Minimum direct gaps across crystals that contain oxygen

Using VASP 6.6.1 with r2SCAN, we calculated the minimum direct gaps of 8 crystals that contain oxygen. The table summarises these values. The crystal structures used here had been relaxed beforehand with LDA. The mean atomic mass is not a calculated result. It follows directly from the chemical formula.

| crystal | mean atomic mass (u) | minimum direct gap (eV) |
|---|---|---|
| SiO2 (P4_12_12) | 20.0 | 6.374 |
| ScAlO3 (R3c) | 24.0 | 5.548 |
| MgHf2ZnO6 (R3) | 54.3 | 5.293 |
| Mg2GeSnO6 (R3) | 33.6 | 4.266 |
| MgSnO3 (R-3) | 38.2 | 3.807 |
| MgSnBi2O6 (R3) | 65.7 | 3.736 |
| Ta3VO10 (Pm) | 53.8 | 1.884 |
| Sr2NbBiO6 (Amm2) | 57.3 | 1.430 |

The minimum direct gap ranges from 1.430 eV for Sr2NbBiO6 up to 6.374 eV for SiO2. Crystals with a higher mean atomic mass mostly have a smaller minimum direct gap, although this is a tendency rather than a strict rule. Not every pair follows this. Although MgHf2ZnO6 has a higher mean atomic mass than MgSnO3 (54.3 u against 38.2 u), its minimum direct gap is larger (5.293 eV against 3.807 eV).